### Results for films that contain germanium: minimum direct gap and ionisation energy

We calculated the minimum direct gap and ionisation energy of 13 films that contain germanium with HSE06 as implemented in VASP 6.6.1, and the values are collected in the table. Before the properties were calculated, each structure had been relaxed at the r2SCAN level.

| crystal | crystal structure | film | minimum direct gap (eV) | ionisation energy (eV) |
|---|---|---|---|---|
| GeSn2N4(010) | P2_1/m | 8.3 Å | 1.1 | 6.347 |
| Ga2GeS(110) | I-42d | 4.0 Å | 2.2 | 5.506 |
| Ca2Ge(010) | Pnma | 7.2 Å | 0.4 | 3.370 |
| MgSc2GeO6(010) | P2_1/c | 10.6 Å | 4.6 | 7.422 |
| Ag2HgGeSe4(100) | I-42m | 11.8 Å | 1.6 | 6.494 |
| TiGeO4(010) | Cmmm | 12.9 Å | 2.9 | 8.867 |
| GeO2(001) | P4_12_12 | 10.8 Å | 3.9 | 9.176 |
| Si2GeN4(010) | P2_1/m | 7.4 Å | 2.3 | 6.600 |
| GeSnSb2Te5(010) | Cm | 6.2 Å | 1.2 | 4.804 |
| ThGeO4(001) | I4_1/a | 8.6 Å | 5.6 | 7.851 |
| GeSn(001) | Pmma | 6.2 Å, H-capped | 1.4 | 5.317 |
| ZrGeO4(010) | P2_1/c | 7.0 Å | 4.5 | 8.555 |
| Si2Ge3Sn(100) | Pmn2_1 | 4.0 Å, H-capped | 2.8 | 5.407 |

The ionisation energy ranged from 3.370 eV for Ca2Ge(010) to 9.176 eV for GeO2(001). On the whole, the ionisation energy and the minimum direct gap rose together: crystals whose ionisation energy was higher mostly also had a larger minimum direct gap. For Ag2HgGeSe4(100) and Si2Ge3Sn(100), the relation was reversed: Ag2HgGeSe4(100) had the higher ionisation energy (6.494 eV, compared with 5.407 eV), yet its minimum direct gap (1.6 eV) was smaller than that of Si2Ge3Sn(100) (2.8 eV). Grouping the crystals showed that the 5 that contain oxygen had an average ionisation energy of 8.374 eV, while the remaining ones had an average of 5.481 eV.